**Volume per atom and formation energy of crystals that contain copper**

I ran r2SCAN calculations in the unnamed code for 12 crystals that contain copper and collected their volume per atom and formation energy in the table below. I derived the mean atomic mass from each formula. It is not an output of the calculations.

| crystal | mean atomic mass (u) | volume per atom (Å³) | formation energy (eV/atom) |
|---|---|---|---|
| Cu2C (antifluorite) | 46.4 | 10.020 | 0.8627 |
| Sc2CuO4 (I4/mmm) | 31.1 | 10.574 | -2.7885 |
| CoCu (CsCl type) | 61.2 | 11.160 | 0.3058 |
| NiCu9Pt2 (Cmmm) | 85.1 | 12.073 | -0.0880 |
| Y2CuO4 (I4/mmm) | 43.6 | 12.280 | -2.9580 |
| InCu5 (P-62m) | 72.1 | 13.026 | 0.0159 |
| La2CuO4 (I4/mmm) | 57.9 | 14.364 | -2.8705 |
| Ti3Cu2Mo (P-3m1) | 61.1 | 14.702 | -0.0912 |
| Al6NiCuPt2 (P3m1) | 67.4 | 15.085 | -0.7730 |
| Cu3Ag3Sn2 (P2_1/m) | 94.0 | 16.566 | 0.0716 |
| Cu3Ag6Pd3Sn4 (Cm) | 102.0 | 16.892 | -0.0745 |
| CuSn2 (fluorite) | 100.3 | 22.129 | 0.0951 |

- No crystal in the table exceeds CuSn2 in volume per atom (22.129 Å³), and none falls below Cu2C (10.020 Å³).
- In general, a higher mean atomic mass goes with a larger volume per atom in this set, with some exceptions.
- Not every crystal fits. Compared with Ti3Cu2Mo, NiCu9Pt2 has a higher mean atomic mass (85.1 u versus 61.1 u) but a smaller volume per atom (12.073 Å³ versus 14.702 Å³).
- CoCu and Y2CuO4 do not follow the tendency either. With 61.2 u against 43.6 u, CoCu has the higher mean atomic mass, but its volume per atom is smaller, at 11.160 Å³ compared with 12.280 Å³ for Y2CuO4.
- A close match in mean atomic mass does not mean a close match in volume per atom. Cu3Ag6Pd3Sn4 (102.0 u) and CuSn2 (100.3 u) show this, with volumes per atom of 16.892 Å³ and 22.129 Å³.